### Crystals that contain copper and their c-axis Drude plasma energy and elastic constant C11

This table holds the c-axis Drude plasma energy and elastic constant C11 of 10 crystals that contain copper. The numbers come from r2SCAN calculations run in the unnamed plane-wave code.

```
crystal   structure  c-axis Drude plasma energy (eV)  C11 (GPa)
Cu2AgIr       I-4m2                              2.4      187.7
AlCuIrRu       P4mm                              3.1      343.1
Nb2CuRu      P4/mmm                              3.2      264.1
Ti3Cu2Mo     P4/mmm                              3.7      214.8
CuIr        WC type                              4.3      451.5
AlCu2Ru       P-3m1                              4.8      288.3
AlCuAu2       I-4m2                              5.6      174.4
CuAgSn2       P-3m1                              6.2      112.6
CuAuSn2       P-3m1                              7.1      121.1
InCuAg2       I-4m2                              8.9      112.0
```

Crystals with a higher c-axis Drude plasma energy tend to have a lower elastic constant C11. Take CuIr and Cu2AgIr. The c-axis Drude plasma energy of CuIr is higher (4.3 eV vs. 2.4 eV), but its elastic constant C11 is higher (451.5 GPa vs. 187.7 GPa). This goes against the trend.